### Crystals of space group P3m1: calculated minimum direct gaps

The minimum direct gaps given here for 15 crystals of space group P3m1 are results of r2SCAN calculations run in VASP 6.6.1. The mean atomic mass follows from the chemical formula alone.

| crystal | mean atomic mass (u) | minimum direct gap (eV) |
|---|---|---|
| ZnCd2HgTe4 | 125.15 | 0.66 |
| Zn2HgTe3 | 119.02 | 0.65 |
| Al3BiSbAs | 81.10 | 0.28 |
| CuBiNF | 76.38 | 0.83 |
| Zn3TeSeS | 72.46 | 0.87 |
| Zn6TeSeS4 | 60.59 | 0.74 |
| Al6Sb3As2P | 59.00 | 0.84 |
| YInN2 | 57.94 | 1.08 |
| Mg4TeSe3 | 57.72 | 2.30 |
| B2SbAs | 54.58 | 1.23 |
| La2Y2Al2O9 | 43.57 | 2.65 |
| Mg5HgS6 | 42.87 | 1.80 |
| Al2GaP2N | 33.27 | 0.55 |
| Sc3BN4 | 25.21 | 2.37 |
| Mg4TiSiO8 | 21.51 | 5.13 |

The minimum direct gap ranges from 0.28 eV for Al3BiSbAs to 5.13 eV for Mg4TiSiO8. Crystals with a larger minimum direct gap tend to have a lower mean atomic mass. Zn3TeSeS has a larger minimum direct gap than Al2GaP2N, 0.87 eV against 0.55 eV. Its mean atomic mass is nevertheless higher, 72.46 u against 33.27 u. Averaged over the 3 crystals that contain magnesium, the minimum direct gap is 3.08 eV. The remaining crystals average 1.06 eV.